Selected crystals of the CdI2 type and their calculated lattice parameter c, maximum zone-centre phonon frequency without LO shift and density

Calculations with r2SCAN in VASP provided the lattice parameter c, maximum zone-centre phonon frequency without LO shift and density of the 10 crystals of the CdI2 type collected in the following table.

```
crystal  c (Å)  max. phonon at Γ, no LO shift (cm⁻¹)  density (g/cm³)
BaGe2     5.37                                   212            5.607
Al2Cu     6.20                                   356            4.562
Al2Ni     6.06                                   371            4.650
V2C       4.50                                   685            5.848
MnNi2     6.03                                   290            9.187
Nb2N      4.86                                   526            8.088
Al2Cd     7.38                                   281            5.078
Ag2O      4.88                                   327            9.005
V2N       4.42                                   611            6.133
Ta2N      4.90                                   556           15.530
```

The maximum zone-centre phonon frequency without LO shift and the lattice parameter c vary largely in opposite directions: a higher maximum zone-centre phonon frequency without LO shift usually coincides with a smaller lattice parameter c. A counterexample is provided by Al2Cu and BaGe2. With a maximum zone-centre phonon frequency without LO shift of 356 cm⁻¹, Al2Cu exceeds the 212 cm⁻¹ of BaGe2 in this respect, yet its lattice parameter c is larger: 6.20 Å, as opposed to 5.37 Å for BaGe2. Another exception concerns Al2Ni, whose maximum zone-centre phonon frequency without LO shift of 371 cm⁻¹ is higher than the 327 cm⁻¹ of Ag2O, while its lattice parameter c of 6.06 Å is nonetheless larger than the 4.88 Å of Ag2O. Descending one group of the periodic table in a single element gives the series V2N 611 cm⁻¹, Nb2N 526 cm⁻¹, Ta2N 556 cm⁻¹, along which the maximum zone-centre phonon frequency without LO shift shows no uniform trend.